The table below collects the volume per atom and maximum atomic spin moment for 9 crystals of space group R-3, computed with PBE+U in VASP 6.6.1. One column doesn't come from the calculations at all. The mean atomic mass follows directly from each formula.

| crystal | mean atomic mass (u) | volume per atom (Å³) | max. spin moment of an atom (μB) |
|---|---|---|---|
| ScCrB2O6 | 21 | 9.69 | 2.96 |
| NaV7O12 | 29 | 10.55 | 2.56 |
| V6ReO12 | 36 | 10.69 | 1.87 |
| V3Mn4PbO12 | 39 | 11.01 | 4.51 |
| ZrNiO3 | 40 | 11.70 | 1.79 |
| V3ZnO7 | 30 | 11.97 | 1.00 |
| La2VZnO6 | 49 | 12.46 | 0.98 |
| MnSnO3 | 44 | 12.53 | 4.64 |
| SrMn2Sb2O8 | 44 | 14.60 | 4.60 |

Sorting these crystals by volume per atom tells us nothing clear about their maximum atomic spin moment. Of all the crystals here, MnSnO3 gives the largest maximum atomic spin moment, 4.64 μB, and La2VZnO6 the smallest maximum atomic spin moment, 0.98 μB.